The table lists shear modulus, density and mean nearest-neighbour distance for 6 crystals of space group P6_3/mmc. All values were calculated with r2SCAN+D3(BJ)-ATM in the unnamed code.

```
crystal  shear modulus (GPa)  density (g/cm³)  mean nearest-neighbour distance (Å)
TaC                     71.3             12.4                                 2.13
GaSe                    18.7              5.0                                 2.44
RuSe2                   19.9              7.0                                 2.49
GaTe                    15.9              5.3                                 2.55
InSe                    14.2              5.4                                 2.64
LaGaAu                  38.9              9.6                                 2.86
```

Of all entries, TaC shows the highest shear modulus (71.3 GPa) and InSe the lowest (14.2 GPa). The table shows a tendency: a higher density goes mostly with a higher shear modulus.

The tendency does not always hold. For InSe, the density is higher than for GaSe (5.4 g/cm³ against 5.0 g/cm³), and still its shear modulus is lower (14.2 GPa against 18.7 GPa). Split the table into the 3 crystals that contain selenium and the rest. The mean shear modulus is 17.6 GPa in the first group and 42.0 GPa in the second.